The table lists the maximum zone-centre phonon frequency without LO shift, bulk modulus and minimum direct gap of 10 crystals that contain oxygen, calculated with PBE in VASP.

```
crystal            max. phonon at Γ, no LO shift (cm⁻¹)  bulk modulus (GPa)  minimum direct gap (eV)
Mg2Se3C2O3 (C2)                                    1655                30.5                      2.3
Si2GeSnO8 (C2)                                     1059                16.1                      3.3
Si2GeSnO8 (Cmmm)                                    835               226.9                      2.2
SnO2 (R32)                                          811                23.2                      2.0
HfGeO4 (P-42_1m)                                    787               201.9                      2.3
LuTaO4 (P2_1)                                       766               171.3                      3.4
MgGa4CdO8 (F-43m)                                   708               157.7                      2.2
Mg2TiSiO6 (R3)                                      704               175.1                      3.4
BaCeO2F2 (R3m)                                      563                89.3                      1.9
MgO (rock salt)                                     373               152.4                      4.5
```

The bulk modulus is highest for Si2GeSnO8 (Cmmm), with 226.9 GPa, and lowest for Si2GeSnO8 (C2), with 16.1 GPa. A clear connection between the bulk modulus and the maximum zone-centre phonon frequency without LO shift is not apparent in these data. Whether each of these crystals can actually be made is not established by such calculations, and some exist only on paper.